Below are mean nearest-neighbour distance and elastic constant C13 of 15 crystals that contain barium. None of the values is measured. They were computed in SevenNet 0.13.0 with SevenNet-0.

| crystal | mean nearest-neighbour distance (Å) | C13 (GPa) |
|---|---|---|
| BaHfAl2O6 (P4/mmm) | 2.008 | 130.53 |
| BaFeCO2 (P4/mmm) | 2.144 | 51.01 |
| BaSrTiRuO6 (P4/mmm) | 2.148 | 107.71 |
| BaZrO2 (R3m) | 2.199 | 50.43 |
| Ba3CdSb2O9 (P-3m1) | 2.212 | 70.29 |
| BaCaHf2O6 (P4/mmm) | 2.233 | 82.46 |
| Ba2NbSnO6 (P4/mmm) | 2.253 | 64.22 |
| BaSnO2 (R3m) | 2.271 | 31.80 |
| Ba4CaO5 (I4/mmm) | 2.563 | 34.99 |
| Ba2CuSe3 (P-6) | 2.601 | 15.81 |
| Ba2AuPtAs2 (P-6m2) | 2.889 | 36.18 |
| BaPbS2 (R-3m) | 3.096 | 36.14 |
| KBaI2Br (P4/mmm) | 3.486 | 12.74 |
| Ba4TlCdSn2 (R-3m) | 3.694 | 13.01 |
| Rb2Ba3Sr3 (R3m) | 4.263 | 8.40 |

No crystal here exceeds BaHfAl2O6 in elastic constant C13, at 130.53 GPa. None falls below Rb2Ba3Sr3, at 8.40 GPa. Sorting by elastic constant C13 roughly reverses the order by mean nearest-neighbour distance. The crystals with a higher elastic constant C13 mostly show a smaller mean nearest-neighbour distance. Not every pair fits. For BaCaHf2O6, the elastic constant C13 is 82.46 GPa, higher than the 51.01 GPa of BaFeCO2. Its mean nearest-neighbour distance of 2.233 Å is larger than the 2.144 Å of BaFeCO2. The tendency also breaks for Ba2AuPtAs2 and BaSnO2. Ba2AuPtAs2 leads in elastic constant C13 with 36.18 GPa to 31.80 GPa. Its mean nearest-neighbour distance of 2.889 Å is nonetheless larger than the 2.271 Å found for BaSnO2. The 9 crystals that contain oxygen have a mean elastic constant C13 of 69.27 GPa. The others average 20.38 GPa.